### Lattice parameter a and formation energy of crystals of space group P-6m2 that contain carbon

The lattice parameter a and formation energy in the following table were computed in the unnamed code with r2SCAN, for 6 crystals of space group P-6m2 that contain carbon. The mean atomic mass in the table is not a result of the calculations. It follows directly from the formula.

```
crystal    mean atomic mass (u)  a (Å)  formation energy (eV/atom)
ScGa3C3                    41.5   3.44                       0.544
Nb6AlSiC4                  55.0   3.13                      −0.656
TiAlWC                     67.7   3.01                      −0.510
ZrAlWC                     78.5   3.15                      −0.398
Ca3TiBi2C                  85.4   3.74                      −0.328
HfAlWC                    100.3   3.12                      −0.414
```

The smallest lattice parameter a belongs to TiAlWC, at 3.01 Å. The largest belongs to Ca3TiBi2C, at 3.74 Å. On the whole, the lattice parameter a tends to be larger where the formation energy is higher. ScGa3C3 and Ca3TiBi2C go against this. The formation energy of ScGa3C3 is higher (0.544 eV/atom against −0.328 eV/atom), but its lattice parameter a is smaller than that of Ca3TiBi2C (3.44 Å against 3.74 Å). Taking the 3 crystals that contain tungsten on their own, their lattice parameter a averages 3.09 Å, against 3.44 Å for the rest. No uniform trend of the lattice parameter a accompanies the steps down the group in TiAlWC 3.01 Å, ZrAlWC 3.15 Å, HfAlWC 3.12 Å.